Calculated minimum direct gap, electron affinity and ionisation energy of films with (110) faces

The table lists 9 films with (110) faces with their minimum direct gap, electron affinity and ionisation energy. All values were calculated with HSE06 in VASP. All structures come from an earlier relaxation with PBEsol.

| crystal | crystal structure | film | minimum direct gap (eV) | electron affinity (eV) | ionisation energy (eV) |
|---|---|---|---|---|---|
| PbTe(110) | rock salt | 11.5 Å | 0.7 | 4.18 | 4.7 |
| Pb5TeSe4(110) | C2/m | 8.2 Å | 1.4 | 3.50 | 4.9 |
| Pb2SeS(110) | P4mm | 18.4 Å | 1.4 | 3.30 | 4.7 |
| InSb(110) | zinc blende | 6.9 Å | 1.4 | 4.25 | 4.9 |
| BN(110) | zinc blende | 8.9 Å | 4.2 | 3.85 | 7.6 |
| CuCl(110) | zinc blende | 7.5 Å | 3.1 | 3.39 | 6.5 |
| AgCl(110) | rock salt | 9.6 Å | 2.5 | 4.02 | 6.4 |
| BaTe(110) | rock salt | 7.4 Å | 1.6 | 2.42 | 4.0 |
| YbH2(110) | Pnma | 5.9 Å | 3.7 | 1.38 | 5.1 |

As a tendency, the ionisation energy is higher in crystals whose minimum direct gap is larger. BaTe(110) and Pb5TeSe4(110) break the tendency. With 1.6 eV, BaTe(110) has a larger minimum direct gap than Pb5TeSe4(110), which has 1.4 eV. Yet the ionisation energy of BaTe(110), 4.0 eV, is lower than that of Pb5TeSe4(110), 4.9 eV.